## The mean nearest-neighbour distance, density and formation energy of crystals that contain antimony

For 12 crystals that contain antimony we have calculated the mean nearest-neighbour distance, density and formation energy with PET-OMat-S, using UPET 0.3.1, and the results are collected in the following table.

| crystal | structure | mean nearest-neighbour distance (Å) | density (g/cm³) | formation energy (eV/atom) |
|---|---|---|---|---|
| Mn2CdNiSb2 | R3m | 2.61 | 6.86 | 0.11 |
| Ba4Y2ScSbSe10 | Cm | 2.87 | 5.02 | -1.70 |
| In4Sb3N | P3m1 | 2.62 | 5.57 | 0.18 |
| LaMgBiSb | P4/nmm | 3.15 | 7.04 | -0.69 |
| Al3Ga4InSb8 | Pm | 2.70 | 4.87 | -0.13 |
| In2SbAs | I-42m | 2.74 | 5.37 | -0.16 |
| AlIn4Sb2P3 | Cm | 2.57 | 4.76 | -0.19 |
| Al2GaIn3Sb3As3 | P31m | 2.65 | 4.90 | -0.15 |
| Ti3Sn2Sb2 | C2/m | 2.81 | 6.43 | -0.22 |
| Al3Sb2N | I-4m2 | 2.34 | 4.36 | -0.12 |
| GeBiSbTe4 | P2 | 2.88 | 6.30 | -0.06 |
| Al7Sb2As2P3 | P1 | 2.45 | 3.34 | -0.42 |

A larger mean nearest-neighbour distance mostly goes together with a higher density in this table, although some crystals depart from this. The tendency does not hold for Ba4Y2ScSbSe10 and Mn2CdNiSb2. Here the crystal with the larger mean nearest-neighbour distance, Ba4Y2ScSbSe10 (2.87 Å against 2.61 Å), has the lower density: 5.02 g/cm³ against 6.86 g/cm³. Averaged over the 5 crystals that contain aluminium, the density comes to 4.45 g/cm³, compared with 6.08 g/cm³ for the rest.